This table holds calculated values of the volume per atom and density for 11 crystals of space group P6_3/mmc. The calculations were done in Quantum ESPRESSO 7.5 at the PBE+D2 level.

| crystal | volume per atom (Å³) | density (g/cm³) |
|---|---|---|
| SbTe | 37.54 | 5.515 |
| NaCl | 28.09 | 1.728 |
| MoTe2 | 25.25 | 7.699 |
| ZrSi | 23.77 | 4.168 |
| MoSe2 | 20.63 | 6.812 |
| MoS2 | 18.25 | 4.854 |
| Ag | 17.58 | 10.186 |
| YCuO2 | 15.15 | 5.055 |
| BP | 14.96 | 2.319 |
| InCuO2 | 13.89 | 6.286 |
| AlCuO2 | 10.10 | 5.035 |

The largest volume per atom in the table belongs to SbTe (37.54 Å³). The smallest volume per atom belongs to AlCuO2 (10.10 Å³). In this table, the volume per atom and the density show no clear relation to each other.

Density follows directly from two quantities: the mean atomic mass and the volume per atom. Dividing the first, in u, by the second, in Å³, and multiplying by 1.6605 yields g/cm³. For MoS2 18.25 Å³, MoSe2 20.63 Å³, MoTe2 25.25 Å³, which differ only in one element from the same group, the volume per atom increases from each crystal to the next. For the 3 crystals that contain oxygen, the mean volume per atom comes to 13.05 Å³. The remaining crystals average 23.26 Å³.